The table below lists the surface energy and band gap of 18 films that contain mercury. I calculated all values with r2SCAN in VASP.

\begin{tabular}{lrrrr}
\hline
crystal & crystal structure & film & surface energy (J/m²) & band gap (eV) \\
\hline
Hg2TeS(11-20) & R3m & 6.6 Å & 0.16 & 1.01 \\
HgCdTe2(11-20) & P3m1 & 9.2 Å & 0.17 & 1.46 \\
ZnHgTeS(11-20) & P3m1 & 4.3 Å & 0.18 & 2.37 \\
Zn2CdHg2Te5(010) & Imm2 & 4.5 Å & 0.19 & 1.78 \\
MgHgTe2(11-20) & R3m & 4.6 Å & 0.23 & 2.28 \\
Cd2Hg2Te3Se(11-20) & R3m & 6.9 Å & 0.23 & 1.25 \\
Cd3Hg2Se2S3(11-20) & R3m & 8.6 Å & 0.30 & 1.45 \\
KHg2(110) & Imma & 4.3 Å & 0.31 & 0.00 \\
Zn3Hg2SeS4(11-20) & R3m & 5.9 Å & 0.34 & 2.07 \\
Zn2Cd2HgS5(11-20) & R3m & 6.0 Å & 0.39 & 2.25 \\
Mg2Hg2SeS3(11-20) & R3m & 8.4 Å & 0.40 & 2.01 \\
CaHg(110) & CsCl type & 15.8 Å & 0.64 & 0.00 \\
Cd4HgO5(001) & I4/m & 4.7 Å & 0.73 & 0.00 \\
LaHg2(11-20) & P6/mmm & 12.5 Å & 0.92 & 0.00 \\
ThHg2(11-20) & P6\_3/mmc & 4.8 Å & 0.98 & 0.00 \\
Y4InAgHg2(11-20) & R-3m & 12.9 Å & 1.00 & 0.00 \\
YHg(110) & CsCl type & 7.8 Å & 1.01 & 0.00 \\
HgPt3(111) & Cu3Au type & 9.2 Å & 1.12 & 0.00 \\
\hline
\end{tabular}

The 4 crystals that contain zinc have a mean band gap of 2.12 eV, the others one of 0.68 eV. On the whole, the band gap is smaller where the surface energy is higher, though not in every case. Compare Zn2Cd2HgS5(11-20) with Hg2TeS(11-20). Although Zn2Cd2HgS5(11-20) has the higher surface energy, 0.39 J/m² against 0.16 J/m², its band gap of 2.25 eV is larger than that of Hg2TeS(11-20), 1.01 eV.